### Crystals of two elements, minimum direct gap, effective hole mass and effective electron mass

This entry collects minimum direct gap, effective hole mass and effective electron mass of 10 crystals of two elements. We calculated everything with mBJ, using VASP. All geometries had been relaxed with PBEsol before this step. The mean atomic mass doesn't depend on the calculations at all. It follows from the formula.

```
crystal	minimum direct gap (eV)	hole mass (mₑ)	mean atomic mass (u)	electron mass (mₑ)
Li2S (Pnma)	5.366	0.87	15.3	0.9
Li2O (antifluorite)	7.503	1.73	10.0	0.8
BN (wurtzite)	9.673	0.72	12.4	0.4
BaTe (rock salt)	2.556	0.48	132.5	0.4
SiC (P3m1)	3.871	0.57	20.0	0.4
BAs (wurtzite)	2.747	0.32	42.9	0.3
Si4Ge (R3m)	1.944	0.24	37.0	0.3
MgSe (zinc blende)	4.048	0.72	51.6	0.3
GaN (wurtzite)	3.118	0.56	41.9	0.2
InP (zinc blende)	1.619	0.25	72.9	0.1
```

- Of all crystals in the table, Li2O has the largest effective hole mass (1.73 mₑ) and Si4Ge the smallest effective hole mass (0.24 mₑ).
- There is a general tendency for a larger minimum direct gap to come with a larger effective hole mass.
- BN and Li2S don't fit this. The minimum direct gap of BN is larger (9.673 eV vs. 5.366 eV), but its effective hole mass of 0.72 mₑ is smaller than the 0.87 mₑ of Li2S.